**Computed band gaps of crystals that contain cadmium**

Calculations with PBE in VASP were carried out for 13 crystals that contain cadmium. The table lists the resulting band gaps. The crystal structures had been relaxed with PBEsol beforehand. The mean atomic mass column was taken from the formula, not from the calculations. The results said nothing about whether all of these crystals could be made. Several were purely hypothetical.

| crystal | mean atomic mass (u) | band gap (eV) |
|---|---|---|
| CdPb (WC type) | 160 | 0.00 |
| AlCdHgPd (Pm) | 112 | 0.00 |
| Cd13Fe (C2/m) | 108 | 0.00 |
| Zn3CdTe4 (Pm) | 102 | 1.09 |
| Al2Cd3HgPd2 (Pm) | 101 | 0.00 |
| Cd3Ni3Se4 (Pm) | 83 | 0.00 |
| SrCd2P2 (P-3m1) | 75 | 0.89 |
| CdSiAs2 (R3m) | 73 | 0.00 |
| CdS (NiAs type) | 72 | 0.76 |
| ZnCdSeS (R3m) | 72 | 0.68 |
| ZnCdO2 (Pmn2_1) | 52 | 0.15 |
| ZnCdGe2O6 (R3) | 42 | 2.03 |
| Mg3Cd2O5 (Immm) | 38 | 1.45 |

A higher mean atomic mass mostly went together with a smaller band gap. The trend did not hold for Zn3CdTe4 compared with CdSiAs2. Although Zn3CdTe4 had the higher mean atomic mass (102 u versus 73 u), its band gap (1.09 eV) was larger than that of CdSiAs2 (0.00 eV). The 3 crystals that contain oxygen had a mean band gap of 1.21 eV, the others one of 0.34 eV.